# Minimum direct gap and electron affinity of films with (10-10) faces

Here are minimum direct gap and electron affinity for 9 films with (10-10) faces. All values come from LDA calculations run in VASP 6.6.1.

```
crystal         crystal structure                     film  minimum direct gap (eV)  electron affinity (eV)
CdSe(10-10)                     –  11 Å, Se at the surface                     1.07                     4.7
AlAs(10-10)              wurtzite                    3.4 Å                     2.41                     3.4
MgS(10-10)                 P6_3mc                    6.9 Å                     3.05                     3.4
Ga3As2P(10-10)                  –   10 Å, P at the surface                     1.14                     4.2
MgTe(10-10)             NiAs type                   14.7 Å                     1.51                     4.6
InSb(10-10)              wurtzite                   15.7 Å                     0.37                     4.3
AlInS3(10-10)            P6_3/mmc                   10.2 Å                     0.95                     5.0
CdO(10-10)               wurtzite                   12.4 Å                     0.19                     5.7
InP(10-10)               wurtzite                   14.2 Å                     0.90                     4.4
```

Of all crystals in the table, MgS(10-10) has the largest minimum direct gap (3.05 eV) and CdO(10-10) the smallest minimum direct gap (0.19 eV). On the whole, crystals with a larger minimum direct gap have a smaller electron affinity, though not every pair follows this. CdSe(10-10) and InSb(10-10) don't fit this. The minimum direct gap of CdSe(10-10) is larger (1.07 eV vs. 0.37 eV), but its electron affinity of 4.7 eV is larger than the 4.3 eV of InSb(10-10). Mean minimum direct gap: 0.74 eV for the 3 crystals that contain indium, 1.56 eV for all others.